Using GPAW 26.7.0 at the LDA level, we have calculated the electron affinity, ionisation energy and band gap of 9 films with (100) faces, and the table below sets them side by side.

```
crystal           crystal structure             film  electron affinity (eV)  ionisation energy (eV)  band gap (eV)
SiPbO4(100)                  Pmn2_1            6.0 Å                   7.401                    7.78           0.38
GeO2(100)                    rutile            6.6 Å                   6.356                    8.76           2.40
B3SbAs2(100)                   Imm2            6.9 Å                   4.993                    5.35           0.35
Si2GeC(100)                  Pmn2_1            8.4 Å                   4.659                    5.00           0.34
Sc2GeTe2Se2(100)               Imm2            8.3 Å                   4.331                    4.67           0.34
CsPbBr3(100)                 I4/mcm           11.9 Å                   3.855                    5.91           2.05
LiZrSiP(100)                 P4/nmm            3.5 Å                   3.594                    3.97           0.38
SiSn(100)                      Pmma  4.1 Å, H-capped                   3.316                    5.05           1.73
BaCuTeF(100)                 P4/nmm            4.3 Å                   2.860                    3.68           0.82
```

In the table, SiPbO4(100) has the largest electron affinity and BaCuTeF(100) the smallest, with values of 7.401 eV and 2.860 eV respectively. In most cases, a crystal with a higher ionisation energy also has a larger electron affinity, though this should be read as a tendency rather than a strict rule. The tendency does not hold for CsPbBr3(100) and Si2GeC(100). With a higher ionisation energy (5.91 eV against 5.00 eV), CsPbBr3(100) still has a smaller electron affinity (3.855 eV against 4.659 eV).